### Results for crystals of space group P3m1: elastic constant C12, Young's modulus, Poisson's ratio and minimum optical phonon frequency

For 12 crystals of space group P3m1, elastic constant C12, Young's modulus, Poisson's ratio and minimum optical phonon frequency were calculated with PET-OMat-S in UPET and are tabulated below.

| crystal | C12 (GPa) | Young's modulus (GPa) | Poisson's ratio | min. optical phonon at Γ (cm⁻¹) |
|---|---|---|---|---|
| AlMoN2 | 194.16 | 195.3 | 0.35 | 202 |
| Cr2Mo2CN3 | 159.95 | 506.0 | 0.23 | 125 |
| NbCrMo2C2 | 131.29 | 291.8 | 0.29 | 72 |
| NbMoN | 124.66 | 213.2 | 0.34 | 134 |
| Co10NiPd | 113.42 | 226.7 | 0.26 | 38 |
| Co4NiRh | 112.83 | 259.9 | 0.26 | 71 |
| TiMoGe | 87.76 | 76.6 | 0.39 | 131 |
| In3NiCu | 60.87 | 83.2 | 0.32 | 83 |
| Al5GaAs3N3 | 53.18 | 116.4 | 0.29 | 50 |
| AlTlAsP | 41.23 | 70.1 | 0.29 | 54 |
| ZnCd5Se4S2 | 39.00 | 46.5 | 0.34 | 24 |
| Mg3Zn2CdSe6 | 37.04 | 48.2 | 0.33 | 25 |

With 506.0 GPa, Cr2Mo2CN3 tops the table in Young's modulus. At the bottom is ZnCd5Se4S2, with 46.5 GPa. Broadly, a crystal with a higher elastic constant C12 also has a higher Young's modulus. An exception: AlMoN2 has the higher elastic constant C12 (194.16 GPa against 112.83 GPa for Co4NiRh) but a lower Young's modulus (195.3 GPa against 259.9 GPa). TiMoGe is another exception: its elastic constant C12 is higher than that of Al5GaAs3N3 (87.76 GPa against 53.18 GPa), yet its Young's modulus is lower (76.6 GPa against 116.4 GPa). The 5 crystals that contain molybdenum have a mean Young's modulus of 256.6 GPa, the others one of 121.6 GPa.